**Table of density and mean nearest-neighbour distance: elemental crystals**

The table gives density and mean nearest-neighbour distance for 19 elemental crystals, calculated with SevenNet-l3i5 in SevenNet.

| crystal | structure | density (g/cm³) | mean nearest-neighbour distance (Å) |
|---|---|---|---|
| Si | Cmcm | 2.1 | 2.35 |
| Si | I-43m | 2.1 | 2.36 |
| Ni | bcc | 9.0 | 2.42 |
| Ni | I4/mmm | 9.0 | 2.42 |
| S | Cmmm | 3.1 | 2.52 |
| Ir | bcc | 21.9 | 2.66 |
| Ir | hcp | 21.9 | 2.72 |
| Al | bcc | 2.7 | 2.79 |
| Pd | P6_3/mmc | 11.4 | 2.79 |
| Ti | bcc | 4.6 | 2.82 |
| Sn | P6_3/mmc | 5.4 | 2.87 |
| Ag | bcc | 9.9 | 2.87 |
| Nb | fcc | 8.2 | 2.99 |
| In | Pm-3m | 6.5 | 3.09 |
| Sn | bcc | 7.1 | 3.31 |
| Th | bcc | 11.9 | 3.47 |
| Bi | fcc | 11.0 | 3.55 |
| Ca | bcc | 1.6 | 3.79 |
| Rb | hcp | 1.6 | 5.05 |

The mean nearest-neighbour distance and the density appear unrelated across this table. The smallest mean nearest-neighbour distance is that of Si (Cmcm), 2.35 Å. The largest is that of Rb, 5.05 Å.